Calculated quantities: maximum gap near the Fermi level and maximum atomic spin moment. Set: 9 point defects in crystals that contain rubidium. Method: PBE. Program: VASP. Atomic positions and cell parameters were taken from a preceding PBEsol relaxation.

```
crystal     crystal structure                                      defect  max. gap near the Fermi level (eV)  max. spin moment of an atom (μB)
Rb2IBr                 P4/mmm                  Se-doped, cell of 32 atoms                                 3.4                              0.48
Rb2ICl                 P4/mmm                  Te-doped, cell of 32 atoms                                 2.6                              0.38
Rb2GeS3                  C2/m                                    5.56% Br                                 1.2                              0.23
RbKTiCl6                F-43m                  Sb-doped, cell of 36 atoms                                 1.4                              0.21
RbMgF3               P6_3/mmc  Rb vacancy (site 1 of 2), cell of 29 atoms                                 7.1                              0.18
RbBF4                    Cmcm                Rb vacancy, cell of 35 atoms                                 7.7                              0.10
Rb3As5O9                 P31m                Rb vacancy, cell of 33 atoms                                 3.2                              0.09
RbH                 rock salt                Rb vacancy, cell of 31 atoms                                 3.0                              0.04
Cs3RbI2Br2               R-3m                 I vacancy, cell of 31 atoms                                 3.3                              0.01
```

Maximum atomic spin moment and maximum gap near the Fermi level do not follow each other in any evident way here.